Formation energy, volume per atom and density of crystals that contain indium

For 13 crystals that contain indium, the table gives formation energy, volume per atom and density. The values come from PBEsol calculations run in VASP 6.6.1. The column of mean atomic mass is taken from the formulas alone.

| crystal | formation energy (eV/atom) | volume per atom (Å³) | density (g/cm³) | mean atomic mass (u) |
|---|---|---|---|---|
| Y2ScAl8InN12 (Cm) | -1.42 | 12.029 | 4.15 | 30.06 |
| ScAl2Ga2InN6 (Cm) | -0.94 | 12.168 | 4.97 | 36.44 |
| Hf2AlInO6 (P4/mmm) | -2.33 | 13.098 | 7.54 | 59.48 |
| InAu3Pd4 (P-3m1) | 0.17 | 18.839 | 12.47 | 141.43 |
| AlGa2InP4 (Cm) | -0.37 | 21.435 | 3.92 | 50.64 |
| TaInSeS (Pmc2_1) | -0.80 | 21.707 | 7.78 | 101.70 |
| InSbAsP (Pmm2) | 0.00 | 22.378 | 6.35 | 85.62 |
| In3Au (Pmm2) | -0.02 | 22.473 | 10.00 | 135.36 |
| TiIn2 (P4/mmm) | -0.08 | 23.767 | 6.46 | 92.50 |
| V2InTlO6 (R-3) | -1.62 | 23.991 | 3.58 | 51.71 |
| GaIn3P4 (Amm2) | -0.23 | 24.020 | 4.65 | 67.26 |
| Ga3In3As5P (Cm) | -0.22 | 24.983 | 5.31 | 79.93 |
| AlGaIn2Sb3As (Cm) | -0.12 | 30.087 | 5.29 | 95.82 |

As a rule, the entries with a higher density are also those with a higher mean atomic mass. The trend does not hold for Hf2AlInO6 and AlGaIn2Sb3As. Although the density of Hf2AlInO6 is higher (7.54 g/cm³ versus 5.29 g/cm³), its mean atomic mass is lower (59.48 u versus 95.82 u). AlGaIn2Sb3As is the less dense of the two even with heavier atoms. The reason is the room they take, 30.087 Å³ per atom compared with 13.098 Å³ for Hf2AlInO6, because density is mass per atom over volume per atom. The density is highest for InAu3Pd4 and lowest for V2InTlO6, at 12.47 g/cm³ and 3.58 g/cm³ respectively. Averaged over the 5 crystals that contain gallium, the density is 4.83 g/cm³. The remaining crystals average 7.29 g/cm³.